Table of bulk modulus, Young's modulus, lattice parameter a and longitudinal speed of sound for crystals with the rock-salt structure that contain arsenic

For 6 crystals with the rock-salt structure that contain arsenic, the bulk modulus, Young's modulus, lattice parameter a and longitudinal speed of sound were computed with PET-OMAD-S, using UPET. The results are given in the table.

| crystal | bulk modulus (GPa) | Young's modulus (GPa) | a (Å) | longitudinal speed of sound (km/s) |
|---|---|---|---|---|
| InAs | 68.70 | 70 | 5.66 | 3.9 |
| SnAs | 69.26 | 77 | 5.71 | 4.0 |
| YAs | 85.23 | 125 | 5.75 | 5.1 |
| ScAs | 89.02 | 129 | 5.41 | 5.6 |
| HfAs | 133.46 | 143 | 5.36 | 4.3 |
| TiAs | 121.01 | 165 | 5.12 | 5.8 |

Crystals with a higher Young's modulus mostly have a higher longitudinal speed of sound as well, though this is a tendency and not a strict rule. HfAs and YAs go against this trend. HfAs has the higher Young's modulus of the two (143 GPa against 125 GPa), yet its longitudinal speed of sound (4.3 km/s) is lower than that of YAs (5.1 km/s). The longitudinal speed of sound is highest for TiAs (5.8 km/s) and lowest for InAs (3.9 km/s).